Calculated energy above the bulk, work function and layer spacing for sheets that contain sulfur

This table holds calculated energy above the bulk, work function and layer spacing for 6 sheets that contain sulfur. The method was vdW-DF-cx, and the program SIESTA 5.4.2.

| crystal | energy above the bulk (J/m²) | work function (eV) | layer spacing (Å) |
|---|---|---|---|
| CoSBr | 0.37 | 5.508 | 7.862 |
| SnTeS | 0.42 | 5.528 | 6.510 |
| VWMoS6 | 0.53 | 5.842 | 5.907 |
| Nb2PdS6 | 0.44 | 5.695 | 5.757 |
| TiSnS4 | 0.44 | 6.286 | 5.695 |
| VSnS4 | 0.42 | 5.889 | 5.523 |

Of all entries, TiSnS4 has the largest work function (6.286 eV) and CoSBr the smallest (5.508 eV). A larger work function mostly goes together with a smaller layer spacing in this table. Compared with Nb2PdS6, VWMoS6 has a larger work function, 5.842 eV against 5.695 eV. Its layer spacing, however, is larger: 5.907 Å against 5.757 Å.